# Densities of states near the Fermi level across crystals of space group Pm-3m

FLEUR calculations with WC give the densities of states near the Fermi level of the 12 crystals of space group Pm-3m listed here. All crystal structures had been relaxed with r2SCAN prior to these calculations. Unlike the other columns, the mean atomic mass is fixed by the formula alone.

```
crystal,mean atomic mass (u),DOS within 0.2 eV of the Fermi level (states/eV per atom)
VO,33,0.603
Cd4TeSe3,102,0.321
NbO,54,0.381
AlFe3C,41,0.950
Zn4TeSe3,78,0.392
Ba3GaO,100,0.972
Sr3GaO,70,1.001
TaNb3B4,63,0.218
WO,100,0.793
Zr3VC4,47,0.351
TaO,98,0.301
Mn3AlC,41,1.061
```

The density of states near the Fermi level is highest for Mn3AlC, at 1.061 states/eV per atom, and lowest for TaNb3B4, at 0.218 states/eV per atom. Here the density of states near the Fermi level does not follow the mean atomic mass in any evident way. The mean atomic mass barely separates Cd4TeSe3 (102 u) from Ba3GaO (100 u), whereas the density of states near the Fermi level does: 0.321 states/eV per atom against 0.972 states/eV per atom. Along VO 0.603 states/eV per atom, NbO 0.381 states/eV per atom, TaO 0.301 states/eV per atom, each step down the group reduces the density of states near the Fermi level.